I calculated the mean nearest-neighbour distance and maximum zone-centre phonon frequency without LO shift of 12 crystals that contain copper with PET-OMat-S in UPET 0.3.1, and the table below lists the results.

```
crystal	structure	mean nearest-neighbour distance (Å)	max. phonon at Γ, no LO shift (cm⁻¹)
AlCoCu2	P3m1	2.50	334.2
NiCuSi	half-Heusler	2.35	306.6
AlNiCu2	F-43m	2.49	303.4
Ta7Cu6	R-3m	2.59	302.4
Co3Cu	P-3m1	2.46	273.6
CoNi2Cu3	Cm	2.42	267.4
ZrNbCu2	Amm2	2.62	245.2
MgCu	CsCl type	2.72	235.3
CuIr	CsCl type	2.58	230.8
CuAuSb	P4/nmm	2.64	185.4
CrCuTe2	P-3m1	2.78	184.2
In4CuAu	I422	2.88	154.8
```

The maximum zone-centre phonon frequency without LO shift ranges from 154.8 cm⁻¹ for In4CuAu to 334.2 cm⁻¹ for AlCoCu2. There is a tendency for the mean nearest-neighbour distance to be smaller in crystals whose maximum zone-centre phonon frequency without LO shift is higher, but it does not hold for every pair. Compare AlCoCu2 with CoNi2Cu3: the first has the higher maximum zone-centre phonon frequency without LO shift (334.2 cm⁻¹ against 267.4 cm⁻¹) and still the larger mean nearest-neighbour distance (2.50 Å against 2.42 Å). For the 3 entries that contain nickel, the mean maximum zone-centre phonon frequency without LO shift comes to 292.5 cm⁻¹, compared with 238.4 cm⁻¹ for all others.